# Crystals of the CsCl type that contain hafnium and their calculated density and lattice parameter a

The following table contains density and lattice parameter a for 10 crystals of the CsCl type that contain hafnium. The values were calculated with VASP 6.6.1 at the PBE level. Mean atomic masses are obtained from the formulas alone and were not calculated.

```
crystal  density (g/cm³)  mean atomic mass (u)  a (Å)
CsHf                7.14                   156  4.168
SrHf                6.94                   133  3.993
NdHf                9.79                   161  3.797
HfGe               11.12                   126  3.347
HfPt               16.81                   187  3.329
HfPd               12.88                   142  3.324
HfMo               12.43                   137  3.322
HfRu               13.60                   140  3.244
HfH                12.03                    90  2.916
HfN                14.35                    96  2.817
```

Among the crystals listed, CsHf has the largest lattice parameter a, at 4.168 Å, and HfN the smallest, at 2.817 Å. Crystals with a larger lattice parameter a tend to have a lower density.

Against this trend, the density of HfPt (16.81 g/cm³) is higher than that of HfH (12.03 g/cm³), even though the lattice parameter a of HfPt (3.329 Å) is larger than that of HfH (2.916 Å). Although HfPt and HfMo have almost equal lattice parameters a, 3.329 Å and 3.322 Å, their densities are clearly different, at 16.81 g/cm³ and 12.43 g/cm³.